### Computed density and volume per atom for crystals that contain oxygen

The table lists the density and volume per atom of 12 crystals that contain oxygen, calculated with SevenNet-0+D3(BJ) in SevenNet. Mean atomic masses follow from the composition and are not outputs of the calculations.

```
crystal    structure  density (g/cm³)  mean atomic mass (u)  volume per atom (Å³)
LaInO3          R-3c            7.062                    60                14.189
ScTaO4          P2/c            6.811                    48                11.780
Sr2TaInO6      Fm-3m            6.799                    57                13.849
HfSn3O8         C222            6.542                    55                14.015
ScTaGe2O8      I-4m2            6.072                    42                11.376
MgCd5O6           C2            5.975                    57                15.804
MgIn2O4       spinel            5.788                    45                13.030
NaLaTi2O6      Fm-3m            5.041                    35                11.649
Zn5CdO6         Amm2            5.031                    45                14.723
V2Zn3O8         Cmce            4.763                    33                11.425
KScTi2O6        Amm2            3.858                    28                11.869
Li2Si2O5        Ccc2            2.439                    17                11.348
```

- A higher mean atomic mass mostly goes with a higher density.
- Compared with ScTaO4, MgCd5O6 has a higher mean atomic mass, 57 u against 48 u, and nevertheless a lower density, 5.975 g/cm³ against 6.811 g/cm³.
- Although the atoms of MgCd5O6 are heavier than those of ScTaO4, each takes up more volume (15.804 Å³ against 11.780 Å³), and this accounts for the lower density of MgCd5O6.
- Crystals that contain tantalum, 3 in number, average 6.561 g/cm³ in density, while the rest average 5.167 g/cm³.